## Iron-doped crystals and their calculated density of states near the Fermi level and substitution energy

We collect here the density of states near the Fermi level and substitution energy of 10 iron-doped crystals. Each value was computed with LDA using the unnamed plane-wave code.

\begin{tabular}{lrrrr}
\hline
crystal & crystal structure & defect & DOS within 0.4 eV of the Fermi level (states/eV per atom) & substitution energy (eV) \\
\hline
CdPbTe2 & R-3m & Fe-doped, cell of 28 atoms & 0.32 & 2.060 \\
MnZnS2 & P4/mmm & Fe-doped, cell of 32 atoms & 0.47 & 0.477 \\
CoPdIr2Si8 & Cmmm & Fe-doped, cell of 24 atoms & 0.33 & 0.374 \\
Co3Ni2Si10 & C2/m & Fe-doped, cell of 30 atoms & 0.28 & 0.229 \\
Ru3OsB8 & Amm2 & Fe-doped, cell of 36 atoms & 0.25 & -0.025 \\
Rh & fcc & Fe-doped, cell of 27 atoms & 1.29 & -0.073 \\
NiPtSi2 & Pmn2\_1 & Fe-doped, cell of 32 atoms & 0.27 & -0.259 \\
CoO & R-3m & Fe-doped, cell of 28 atoms & 0.73 & -0.711 \\
CoNi3Si8 & P4/mmm & Fe-doped, cell of 48 atoms & 0.17 & -0.853 \\
CuC2S2N2 & – & Fe-doped, sheet, cell of 35 atoms & 0.33 & -1.647 \\
\hline
\end{tabular}

Within this table, the density of states near the Fermi level and the substitution energy show no evident correlation. Fe-doped Rh shows the highest density of states near the Fermi level in the table, with 1.29 states/eV per atom. Fe-doped CoNi3Si8 lies at the other end, with 0.17 states/eV per atom. Only neutral defects are treated. The reference for the exchanged atoms is the pure elements.